**Calculated ionisation energy, surface energy, electron affinity and minimum direct gap of films with (11-20) faces**

Listed here are 16 films with (11-20) faces with their ionisation energy, surface energy, electron affinity and minimum direct gap, all calculated with PBE using VASP.

| crystal | crystal structure | film | ionisation energy (eV) | surface energy (J/m²) | electron affinity (eV) | minimum direct gap (eV) |
|---|---|---|---|---|---|---|
| Li2HfF6(11-20) | P-31m | 10.1 Å | 7.6 | 0.8 | 2.85 | 4.8 |
| AlGa2N3(11-20) | P3m1 | 9.5 Å | 5.7 | 1.9 | 3.94 | 1.8 |
| InAuTeSe(11-20) | R3m | 4.5 Å | 5.6 | 0.1 | 3.75 | 1.9 |
| Zn2Cd2Te3Se(11-20) | R3m | 4.4 Å | 5.5 | 0.2 | 3.48 | 2.0 |
| In2AsP(11-20) | P3m1 | 6.4 Å | 5.3 | 0.5 | 4.16 | 1.3 |
| GaInAs2(11-20) | R3m | 4.2 Å | 5.2 | 0.4 | 3.67 | 1.7 |
| CdSnSbP(11-20) | R3m | 4.4 Å | 5.1 | 0.4 | 4.16 | 1.1 |
| Ga5As4P(11-20) | R3m | 8.1 Å | 5.0 | 0.6 | 3.92 | 1.3 |
| TlBiS2(11-20) | R-3m | 4.2 Å | 5.0 | 0.2 | 3.01 | 2.1 |
| Ga2SbAs(11-20) | P3m1 | 8.4 Å | 4.9 | 0.4 | 3.84 | 1.1 |
| InBP2(11-20) | P3m1 | 7.3 Å | 4.8 | 0.0 | 4.24 | 1.0 |
| Al2SbP(11-20) | R3m | 16.6 Å | 4.7 | 0.5 | 4.23 | 1.0 |
| SnPbO2(11-20) | R3m | 5.7 Å | 4.3 | 0.0 | 3.25 | 1.1 |
| LaAgO2(11-20) | P6_3/mmc | 9.6 Å | 4.1 | 0.7 | 1.77 | 2.3 |
| CaZrPN(11-20) | R3m | 5.3 Å | 4.1 | 1.0 | 2.89 | 1.2 |
| RbKH2(11-20) | R-3m | 4.1 Å | 3.4 | 0.2 | 0.98 | 2.4 |

No clear pattern links the minimum direct gap to the surface energy in these data. Taking the 4 crystals that contain gallium separately gives a mean surface energy of 0.8 J/m², while the remaining crystals average 0.4 J/m².